### Calculated shear modulus, entropy at 298 K and heat capacity at 300 K for crystals that contain phosphorus

The following table collects the shear modulus, entropy at 298 K and heat capacity at 300 K for 18 crystals that contain phosphorus. Every entry comes from a calculation with PBEsol in Quantum ESPRESSO 7.5.

| crystal | structure | shear modulus (GPa) | entropy at 298 K (J/(K·mol of atoms)) | isobaric heat capacity at 300 K (J/(K·mol of atoms)) |
|---|---|---|---|---|
| Al3InP4 | P-43m | 41.67 | 23.9 | 21.2 |
| BaSrLi2P2 | Imm2 | 33.77 | 31.2 | 22.9 |
| NaZnP | P4/nmm | 28.94 | 32.0 | 23.9 |
| Sc4AsP3 | Pm-3m | 64.17 | 24.5 | 22.6 |
| La2SbP | P4/mmm | 37.38 | 39.2 | 24.5 |
| NbP | WC type | 120.38 | 21.4 | 21.7 |
| La2AsP | P4/mmm | 44.01 | 36.0 | 24.1 |
| ScP | rock salt | 67.55 | 23.1 | 22.3 |
| Mo3P2C | R32 | 144.50 | 19.2 | 20.7 |
| Al2GaP3 | I-4m2 | 48.11 | 22.9 | 21.0 |
| Al2BP3 | Imm2 | 62.15 | 17.9 | 19.2 |
| B2PN | Cm | 198.78 | 7.8 | 13.0 |
| AlP | zinc blende | 46.00 | 21.2 | 20.6 |
| AlPSe4 | I-4 | 13.96 | 34.6 | 22.7 |
| La4AsP3 | Pm-3m | 45.06 | 34.6 | 24.0 |
| CdSiAsP | I2_12_12_1 | 35.87 | 30.4 | 22.1 |
| La4P3Te | Pm-3m | 43.08 | 36.3 | 24.3 |
| YP | rock salt | 62.07 | 27.8 | 23.1 |

The highest shear modulus in the table belongs to B2PN (198.78 GPa). The lowest belongs to AlPSe4 (13.96 GPa). In most rows, the shear modulus is lower when the entropy at 298 K is higher. This is a tendency rather than a strict rule. An exception appears with Sc4AsP3 and AlP. Although Sc4AsP3 has the higher entropy at 298 K (24.5 J/(K·mol of atoms) against 21.2 J/(K·mol of atoms)), its shear modulus of 64.17 GPa is higher than the 46.00 GPa of AlP. Here is one more exception to the tendency. Compare La2AsP (entropy at 298 K: 36.0 J/(K·mol of atoms), shear modulus: 44.01 GPa) with BaSrLi2P2 (entropy at 298 K: 31.2 J/(K·mol of atoms), shear modulus: 33.77 GPa). Of the two, La2AsP has the higher entropy at 298 K, but its shear modulus is higher.